# Data brief: maximum shift of a host atom and defect formation energy of nitrogen interstitials

Below are maximum shift of a host atom and defect formation energy of 12 nitrogen interstitials. None of the values is measured. They were computed in UPET with PET-OMat-S.

```
crystal    crystal structure                                                                     defect  max. shift of a host atom (Å)  defect formation energy (eV)
Ga3InN4               P6_3mc                                           N interstitial, cell of 49 atoms                          0.652                          3.32
InN                 wurtzite                                           N interstitial, cell of 37 atoms                          0.618                          3.12
Si5GeN8                  I-4                                           N interstitial, cell of 29 atoms                          0.615                          4.22
V6WN7                    R-3                                           N interstitial, cell of 29 atoms                          0.555                          4.08
Ti6SeS5                P-6m2                                           N interstitial, cell of 37 atoms                          0.511                          1.20
Pt8Si5Ge3                 Pm                                           N interstitial, cell of 33 atoms                          0.363                          1.86
PdSbSe                 P2_13                                           N interstitial, cell of 25 atoms                          0.352                          2.55
Fe7Pt                  Im-3m                                           N interstitial, cell of 33 atoms                          0.322                          0.07
Hf5CN4                  R-3m                                           N interstitial, cell of 31 atoms                          0.220                          2.51
Ti3WSi4                 Pmm2  N interstitial, −0.5% biaxial strain in the (001) plane, cell of 33 atoms                          0.207                         -0.88
TaNbCN                   R3m                                           N interstitial, cell of 29 atoms                          0.195                          3.25
Ta5Si3              P6_3/mcm                                           N interstitial, cell of 33 atoms                          0.062                         -2.79
```

The defect formation energy and the maximum shift of a host atom tend to rise together. Crystals with a higher defect formation energy mostly have a larger maximum shift of a host atom. The N interstitial in TaNbCN and the N interstitial in Ti6SeS5 form an exception. The N interstitial in TaNbCN has a higher defect formation energy (3.25 eV against 1.20 eV). Its maximum shift of a host atom is smaller all the same (0.195 Å against 0.511 Å). Of the crystals listed, 6 contain nitrogen. On average, their maximum shift of a host atom is 0.476 Å. For the others it is 0.303 Å. The N interstitial in Ga3InN4 has the largest maximum shift of a host atom in the table: 0.652 Å. The N interstitial in Ta5Si3 has the smallest: 0.062 Å. The defect energies are for neutral defects. Atoms are exchanged with the pure elements.